Crystals that contain oxygen: calculated band gap and formation energy

For 14 crystals that contain oxygen, we calculated the band gap and formation energy with PBEsol, using ABINIT 10.8.3, and the results are collected in the table below. Unlike the other columns, the mean atomic mass comes from the formula rather than from the calculations. It should be kept in mind that the calculations say nothing about whether each of these crystals can actually be made, and some are known only on paper.

| crystal | structure | band gap (eV) | mean atomic mass (u) | formation energy (eV/atom) |
|---|---|---|---|---|
| Ba3InO | Pm-3m | 0.00 | 108.56 | −1.2528 |
| CsRbO | half-Heusler | 1.64 | 78.13 | −0.9779 |
| WPbO4 | I4_1/a | 3.20 | 75.84 | −1.9506 |
| HfO2 | P2_1/c | 3.97 | 70.16 | −3.6305 |
| Ba2SnPbO6 | Fm-3m | 0.00 | 69.66 | −1.9831 |
| NbW3O8 | Cmmm | 0.00 | 64.37 | −2.1432 |
| La2LuAlO6 | C2/m | 3.78 | 57.58 | −3.4330 |
| Sr2CaWO6 | P2_1/c | 3.15 | 49.52 | −2.9015 |
| LuVO4 | I4_1/amd | 2.94 | 48.32 | −3.0575 |
| ZrO2 | P2_1/c | 3.60 | 41.07 | −3.5314 |
| Sr2ZrTiO6 | Fm-3m | 2.45 | 41.03 | −3.2982 |
| SrFeCO2 | P4/mmm | 0.00 | 37.49 | −0.8649 |
| NbVO4 | Cmmm | 0.00 | 34.64 | −2.5612 |
| LiO | rock salt | 0.00 | 11.47 | −0.9384 |

WPbO4 and Ba2SnPbO6 have nearly the same formation energy (−1.9506 eV/atom and −1.9831 eV/atom), but their band gap differs clearly, at 3.20 eV and 0.00 eV. The formation energy and the band gap largely run against each other, so a higher formation energy mostly comes with a smaller band gap. Compare CsRbO with NbW3O8. The formation energy is higher for CsRbO (−0.9779 eV/atom against −2.1432 eV/atom), but the band gap of CsRbO is larger (1.64 eV against 0.00 eV). The comparison of WPbO4 with Sr2ZrTiO6 departs from the tendency as well, since WPbO4 has the higher formation energy, −1.9506 eV/atom compared with −3.2982 eV/atom, while its band gap is larger, at 3.20 eV against 2.45 eV.